For 8 crystals that contain bismuth, the maximum zone-centre phonon frequency without LO shift, density and band gap given here were calculated with PBEsol, using Quantum ESPRESSO 7.5.

```
crystal      structure  max. phonon at Γ, no LO shift (cm⁻¹)  density (g/cm³)  band gap (eV)
Mg3BiH3          Pm-3m                                564.82             3.20          1.008
Li3Bi         P6_3/mmc                                404.06             4.63          0.347
ScBiO3             R3c                                650.90             7.46          3.054
AgBiO2        P6_3/mmc                                600.48             7.98          0.591
LaBi         rock salt                                108.45             8.21          0.000
PbBiClO2          Cmcm                                526.79             8.36          1.903
BiOF              R-3m                                472.04             8.84          2.901
TaRuBi    half-Heusler                                212.62            13.43          0.528
```

Taken as a whole, the table shows a tendency for the maximum zone-centre phonon frequency without LO shift to be higher in crystals whose band gap is larger. For BiOF (band gap 2.901 eV, maximum zone-centre phonon frequency without LO shift 472.04 cm⁻¹) and AgBiO2 (band gap 0.591 eV, maximum zone-centre phonon frequency without LO shift 600.48 cm⁻¹), the tendency fails: the larger band gap belongs to BiOF, yet its maximum zone-centre phonon frequency without LO shift is lower.